# Computed effective hole mass, effective electron mass and minimum direct gap across crystals of four elements

I run PBE+U calculations in SIESTA 5.4.2 for 9 crystals of four elements, and the table shows the resulting effective hole mass, effective electron mass and minimum direct gap. The geometries are those relaxed with PBE, a separate step with another method. No calculation goes into the mean atomic mass. The formula fixes it.

```
crystal	structure	hole mass (mₑ)	electron mass (mₑ)	mean atomic mass (u)	minimum direct gap (eV)
Ti2SnPb3O9	P4mm	0.70	0.502	65.34	2.28
ZrTi2Pb3O9	Cmm2	0.59	0.351	63.50	2.93
Li2NbVO6	R-3	2.04	0.601	25.37	1.66
HfTiPb2O6	P4mm	0.57	0.322	73.68	2.82
MgGeSn2O6	R3	1.91	0.797	43.03	2.10
ZrSnPb2O6	Pmm2	0.69	0.456	72.03	1.99
HfGeSn2O8	Imm2	1.65	0.236	51.38	1.26
Zn2GeSnO6	R3	2.54	0.195	41.81	1.79
SrTi2SnO6	P4mm	0.68	1.026	39.81	2.75
```

Crystals with a larger effective hole mass mostly have a smaller minimum direct gap, though not without exception. Against this tendency, Zn2GeSnO6 has a larger effective hole mass than HfGeSn2O8 (2.54 mₑ against 1.65 mₑ) and yet a larger minimum direct gap (1.79 eV against 1.26 eV).

The mean effective hole mass is 2.03 mₑ among the crystals that contain germanium (there are 3) and 0.88 mₑ among the others. HfTiPb2O6 has the smallest effective hole mass, 0.57 mₑ, and Zn2GeSnO6 the largest, 2.54 mₑ.

The calculations do not tell us whether every one of these crystals can be made, and some are known only on paper.